**Longitudinal speed of sound, elastic constant C13 and Young's modulus calculated for crystals that contain oxygen**

This memo collects calculated longitudinal speed of sound, elastic constant C13 and Young's modulus for 12 crystals that contain oxygen. The calculations were run with MACE-MPA-0 in MACE.

| crystal | structure | longitudinal speed of sound (km/s) | C13 (GPa) | Young's modulus (GPa) |
|---|---|---|---|---|
| LuScAl2O6 | R3 | 7.30 | 105.21 | 232.40 |
| YSc2AlO6 | P-6m2 | 7.22 | 87.25 | 128.29 |
| LaTiAl2O6 | P-3m1 | 6.89 | 144.52 | 149.11 |
| HfVO4 | P-42_1m | 6.80 | 151.49 | 236.10 |
| Ti3Cd2O8 | R-3m | 6.43 | 87.03 | 126.06 |
| Sr3HfSn2O9 | P4/mmm | 6.38 | 74.58 | 222.91 |
| TiIn3O6 | R3 | 5.74 | 99.58 | 137.98 |
| Mg2ZnHgO4 | P4/mmm | 5.40 | 115.68 | 127.26 |
| TiPbSO2 | P4/mmm | 5.30 | 39.35 | 152.62 |
| YScBi2O6 | R3 | 5.13 | 92.78 | 118.90 |
| SrPbO2 | P4/mmm | 4.29 | 53.65 | 103.97 |
| AgPbBO4 | I-4 | 3.74 | 65.69 | 39.14 |

In most cases, a higher Young's modulus goes together with a higher longitudinal speed of sound. Comparing Sr3HfSn2O9 with YSc2AlO6 shows an exception. The Young's modulus of Sr3HfSn2O9 is higher (222.91 GPa against 128.29 GPa), while its longitudinal speed of sound is lower (6.38 km/s against 7.22 km/s).